Calculations with LDA, run in GPAW, provide the band gaps of the 12 crystals of space group C2/m listed below. The crystal structures used in these calculations had previously been relaxed with PBE. Mean atomic masses are fixed by the chemical formula and therefore require no calculation.

| crystal | band gap (eV) | mean atomic mass (u) |
|---|---|---|
| HfIrRu2O8 | 0.0 | 58.40 |
| NaCrO2 | 1.2 | 26.75 |
| SiSn3O8 | 0.7 | 42.68 |
| Al2O3 | 4.4 | 20.39 |
| ScInN2 | 1.4 | 46.95 |
| Ba2ZrRuO6 | 0.0 | 56.29 |
| Cr3Se4 | 0.0 | 67.41 |
| Zr2Hf3N5 | 0.0 | 78.80 |
| In3Ag5O4 | 0.0 | 78.98 |
| GaBiO3 | 1.6 | 65.34 |
| ScBiN2 | 0.4 | 70.49 |
| ScAlO3 | 4.0 | 23.99 |

As a rule, those crystals whose mean atomic mass is higher have a band gap that is smaller. An exception is GaBiO3 compared with SiSn3O8. Its mean atomic mass is higher: 65.34 u versus 42.68 u. Its band gap is larger: 1.6 eV versus 0.7 eV.